# Crystals of three elements and their band gaps

The band gaps given below for 14 crystals of three elements were obtained from LDA (VWN) calculations performed with FLEUR. The structures employed here were taken from earlier relaxations performed with r2SCAN. The mean atomic mass requires no calculation, being determined by the composition of each crystal.

| crystal | structure | band gap (eV) | mean atomic mass (u) |
|---|---|---|---|
| Ti3GaN2 | P6_3/mmc | 0.00 | 40 |
| InAgSe2 | I4/mcm | 0.00 | 95 |
| Rb2HgF4 | I4/mmm | 1.65 | 64 |
| HfSiC2 | P3m1 | 1.18 | 58 |
| YRu2P2 | I4/mmm | 0.00 | 71 |
| ScAuTe2 | P-3m1 | 0.00 | 124 |
| Ta3NbN4 | C2 | 0.45 | 86 |
| Mg2FeH6 | Fm-3m | 1.76 | 12 |
| SrCu2Sb2 | P4/nmm | 0.00 | 92 |
| TaPt6Mo | P-6m2 | 0.00 | 181 |
| Al2GaAs3 | P3m1 | 0.94 | 58 |
| NbBO4 | I4_1/amd | 2.68 | 28 |
| SnPb3Te4 | P4/mmm | 0.35 | 156 |
| MgZnO2 | Fd-3m | 2.73 | 30 |

The band gap and the mean atomic mass are inversely correlated in this set: a larger band gap is mostly accompanied by a lower mean atomic mass. Ta3NbN4 and Ti3GaN2 provide a counterexample. The band gap of Ta3NbN4 is larger (0.45 eV against 0.00 eV), but the mean atomic mass of Ta3NbN4 is higher (86 u against 40 u). A comparison of SnPb3Te4 with YRu2P2 gives a further counter-example. Despite its larger band gap (0.35 eV, against 0.00 eV for YRu2P2), SnPb3Te4 shows a mean atomic mass of 156 u, which is higher than the value of 71 u obtained for YRu2P2.